The table below collects the elastic constant C13, Young's modulus, mean nearest-neighbour distance and elastic constant C33 for 13 crystals of space group P4/mmm, computed with PET-OMat-S in UPET 0.3.1.

```
crystal	C13 (GPa)	Young's modulus (GPa)	mean nearest-neighbour distance (Å)	C33 (GPa)
Fe9Co5Ni2	157.0	163.73	2.4577	197.83
Sc6AlGaC2	40.2	191.26	2.4331	214.10
Y3InN4	90.8	249.42	2.3932	276.62
TaAl3Ni2	138.9	194.83	2.5544	192.70
Al8Co3Ni4Rh	149.9	184.71	2.4946	196.45
HfNbRu4Si4	161.2	164.45	2.4809	296.08
Ba2NbAlO6	99.8	245.88	2.1636	221.73
Fe6CuPt	129.4	118.78	2.5421	147.36
Fe5Co3Ni2	146.2	168.26	2.4601	201.35
GeSnTeSe	6.7	62.72	2.9981	132.26
TaNb3Co12	159.4	283.26	2.5740	299.31
Mg2ZnPd	56.7	71.71	2.7823	75.33
Hg4TeSe2S	34.3	47.19	2.7705	76.06
```

Of all the crystals here, TaNb3Co12 gives the highest elastic constant C33, 299.31 GPa, and Mg2ZnPd the lowest elastic constant C33, 75.33 GPa. There's a trend here: go to a higher elastic constant C33 and the Young's modulus tends to be higher too. One exception is HfNbRu4Si4 against TaAl3Ni2: HfNbRu4Si4 has the higher elastic constant C33 (296.08 GPa against 192.70 GPa), yet its Young's modulus is lower, 164.45 GPa against 194.83 GPa. Some of these crystals exist only on paper, and calculations of this kind cannot tell whether all of them can be made.